**Results for films with (010) faces: electron affinity and minimum direct gap**

The table lists electron affinity and minimum direct gap for 13 films with (010) faces, calculated with PBE in the unnamed code.

```
crystal,crystal structure,film,electron affinity (eV),minimum direct gap (eV)
CdHg4TeSe4(010),Imm2,4.5 Å,4.258,1.02
Al2Ga3SbAs4(010),Imm2,8.3 Å,3.976,0.93
In3Sb2As(010),Imm2,6.9 Å,4.318,0.65
AlGaIn2P4(010),Cm,10.1 Å,4.217,1.40
Sc2InN3(010),Immm,6.9 Å,2.892,1.37
HfNbO4(010),Pmmn,7.2 Å,3.159,0.15
YSc3In3Bi2N9(010),–,"7 Å, Bi at the surface",3.042,0.65
Sc3Al2N5(010),Immm,6.6 Å,2.925,0.96
LiInSe2(010),Pna2_1,12.8 Å,4.247,1.79
NaCuO2(010),C2/m,6.9 Å,3.706,0.58
Ga2In3As2P3(010),Cm,4.1 Å,3.573,1.85
CdSb(010),Pbca,8.4 Å,3.841,0.84
ZrO2(010),–,"10 Å, O at the surface",3.771,3.32
```

The largest minimum direct gap in the table belongs to ZrO2(010) (3.32 eV), the smallest to HfNbO4(010) (0.15 eV). In this table, minimum direct gap and electron affinity show no clear relation to each other.